Table of formation energy and density for crystals of space group P-3m1

Calculated values only: formation energy and density of 6 crystals of space group P-3m1, obtained with Quantum ESPRESSO 7.5 at the PBE level.

```
crystal     formation energy (eV/atom)  density (g/cm³)
HfRu2N3                          -0.16             11.3
Ni2Ru3                            0.56             10.1
TiMo5N6                          -0.39              8.5
Zr6CN5                           -1.64              7.1
SrCaCu2Sb2                       -0.69              5.5
Cs4TaBiF12                       -2.97              4.4
```

Crystals with a higher formation energy mostly have a higher density as well, though not in every case. Ni2Ru3 and HfRu2N3 go against this: Ni2Ru3 has the higher formation energy (0.56 eV/atom against -0.16 eV/atom), yet its density is lower, 10.1 g/cm³ against 11.3 g/cm³.

The density ranges from 4.4 g/cm³ for Cs4TaBiF12 to 11.3 g/cm³ for HfRu2N3. Splitting the table, the 3 crystals that contain nitrogen give a mean density of 9.0 g/cm³, and the remaining ones 6.7 g/cm³.